Computed maximum atomic spin moment, distance to the site's neighbours and change in volume per atom of point defects in crystals that contain sulfur

The values of maximum atomic spin moment, distance to the site's neighbours and change in volume per atom in the table come from r2SCAN calculations in the unnamed plane-wave code on 13 point defects in crystals that contain sulfur.

```
crystal    crystal structure                                            defect  max. spin moment of an atom (μB)  mean distance to neighbours (Å)  change in volume (%)
Ga2TeS2               I4_1md                                          12.5% As                               0.4                           2.4343                  -0.5
FePS                  P2_1/c                                            25% Si                               1.2                           2.2985                   1.9
MgS                   P6_3mc                        Cu-doped, cell of 32 atoms                               0.5                           2.3472                  -1.2
Cd5HgSeS5               P31m                                          6.67% As                               0.2                           2.5957                   0.6
Hg3S2Cl2               I2_13                        As-doped, cell of 28 atoms                               0.3                           2.5057                   1.6
Ge2Se3S                   C2                                          4.17% As                               0.3                           2.4381                  -0.4
Cd2TeS                  P3m1  16.7% Sb, +3% biaxial strain in the (0001) plane                               0.2                           2.8290                   1.1
Ta3S5                     P1                                            10% Cl                               0.6                           2.5407                   1.8
Cu2SiS3                   Cc                                           12.5% V                               1.3                           2.2628                   0.5
Zn3TeSeS                P3m1                        Bi-doped, cell of 36 atoms                               0.2                           2.6846                   2.6
SrS3                    Aea2                                            25% Lu                               0.2                           2.9936                  -5.0
Cu2ZnSnS4             Pmn2_1                        Cl-doped, cell of 32 atoms                               0.2                           2.5951                   1.5
ZnS              zinc blende                                           3.7% Rh                               1.7                           2.3771                   0.2
```

The distance to the site's neighbours ranges from 2.2628 Å for Cu2SiS3 with 12.5% V to 2.9936 Å for SrS3 with 25% Lu. Where the distance to the site's neighbours is larger, the maximum atomic spin moment is usually smaller. An exception is Ta3S5 with 10% Cl, whose distance to the site's neighbours of 2.5407 Å is larger than that of Ga2TeS2 with 12.5% As (2.4343 Å), while its maximum atomic spin moment, 0.6 μB, is larger than that of Ga2TeS2 with 12.5% As, 0.4 μB.